The table below lists the electron affinity and ionisation energy of 12 sheets that contain sulfur, all calculated with HSE06 in VASP. The crystal structures had been relaxed with PBE+D3(BJ) before these calculations.

<table>
<tr><th>crystal</th><th>form</th><th>electron affinity (eV)</th><th>ionisation energy (eV)</th></tr>
<tr><td>SnS2</td><td>turned 180°, S over S</td><td>5.07</td><td>7.34</td></tr>
<tr><td>HfSnS4</td><td>single layer</td><td>6.03</td><td>7.19</td></tr>
<tr><td>ZrS2</td><td>2 layers</td><td>5.10</td><td>6.92</td></tr>
<tr><td>Hf2TiSnS8</td><td>2 layers</td><td>5.66</td><td>6.86</td></tr>
<tr><td>Sn2Se3S</td><td>single layer</td><td>5.18</td><td>6.62</td></tr>
<tr><td>W2SeS3</td><td>2 layers</td><td>3.96</td><td>5.89</td></tr>
<tr><td>TiS3</td><td>2 layers</td><td>4.72</td><td>5.84</td></tr>
<tr><td>WMoS4</td><td>2 layers</td><td>3.96</td><td>5.78</td></tr>
<tr><td>PtS2</td><td>4 layers</td><td>4.81</td><td>5.72</td></tr>
<tr><td>MoS2</td><td>5 layers</td><td>4.18</td><td>5.62</td></tr>
<tr><td>Bi4Te3S3</td><td>2 layers</td><td>4.89</td><td>5.33</td></tr>
<tr><td>WTeS</td><td>2 layers</td><td>3.59</td><td>5.03</td></tr>
</table>

Crystals with a higher ionisation energy mostly had a larger electron affinity as well. One case ran the other way: W2SeS3, with the higher ionisation energy (5.89 eV against 5.33 eV for Bi4Te3S3), had an electron affinity of 3.96 eV, smaller than the 4.89 eV of Bi4Te3S3. The highest ionisation energy in the table was found for SnS2, at 7.34 eV. The lowest ionisation energy was that of WTeS, at 5.03 eV.